## A comparison of Poisson's ratio, volume per atom, density and density of states at the Fermi level across crystals with the fcc structure

For 6 crystals with the fcc structure, the Poisson's ratio, volume per atom, density and density of states at the Fermi level were calculated with r2SCAN using the unnamed code, and the results are gathered in the following table.

| crystal | Poisson's ratio | volume per atom (Å³) | density (g/cm³) | DOS at the Fermi level (states/eV per atom) |
|---|---|---|---|---|
| Ir | 0.24 | 14.22 | 22.454 | 0.90 |
| Co | 0.28 | 10.86 | 9.010 | 0.62 |
| Ru | 0.25 | 13.55 | 12.385 | 1.04 |
| Pt | 0.40 | 15.29 | 21.183 | 1.94 |
| Pd | 0.39 | 14.91 | 11.850 | 2.32 |
| Cu | 0.34 | 11.43 | 9.233 | 0.29 |

As a rough tendency, rather than a strict rule, the volume per atom is larger for those crystals whose density of states at the Fermi level is higher. Co runs against this tendency: its density of states at the Fermi level of 0.62 states/eV per atom is higher than that of Cu (0.29 states/eV per atom), yet its volume per atom, 10.86 Å³, is smaller than the 11.43 Å³ found for Cu.